Effective hole mass, effective electron mass, maximum zone-centre phonon frequency without LO shift and volume per atom of crystals that contain sulfur

We start with a table of 11 crystals that contain sulfur. Its columns show the effective hole mass, effective electron mass, maximum zone-centre phonon frequency without LO shift and volume per atom, each calculated with SIESTA 5.4.2 at the LDA level.

```
crystal     structure  hole mass (mₑ)  electron mass (mₑ)  max. phonon at Γ, no LO shift (cm⁻¹)  volume per atom (Å³)
ZnCd2SeS2        P3m1            0.27               0.102                                   318                 23.39
NaCuS          P4/nmm            0.37               0.137                                   285                 15.65
CdZnS2           P3m1            0.44               0.144                                   341                 21.44
Zn7SeS6          Imm2            0.41               0.159                                   371                 18.95
AlAuS2          I-42d            0.50               0.161                                   458                 20.21
LiGaS2           P3m1            0.82               0.184                                   496                 19.18
Al2Cu2TeS3         C2            0.42               0.267                                   439                 19.61
NaAlS2          I-42d            0.69               0.275                                   469                 21.33
SiS2        CdI2 type            0.56               0.336                                   578                 17.51
Ca2MgS3         P-3m1            0.47               0.403                                   355                 20.06
HfPtS4           P2/m            0.49               0.442                                   356                 18.90
```

As a rule, crystals with a higher maximum zone-centre phonon frequency without LO shift also have a larger effective hole mass, though there are exceptions. Compare Zn7SeS6 with CdZnS2. Although Zn7SeS6 has the higher maximum zone-centre phonon frequency without LO shift of the two (371 cm⁻¹ and 341 cm⁻¹), its effective hole mass of 0.41 mₑ is smaller than the 0.44 mₑ of CdZnS2. The maximum zone-centre phonon frequency without LO shift ranges from 285 cm⁻¹ for NaCuS up to 578 cm⁻¹ for SiS2. The mean maximum zone-centre phonon frequency without LO shift is 343 cm⁻¹ for the 3 crystals that contain zinc, and 430 cm⁻¹ for those that do not.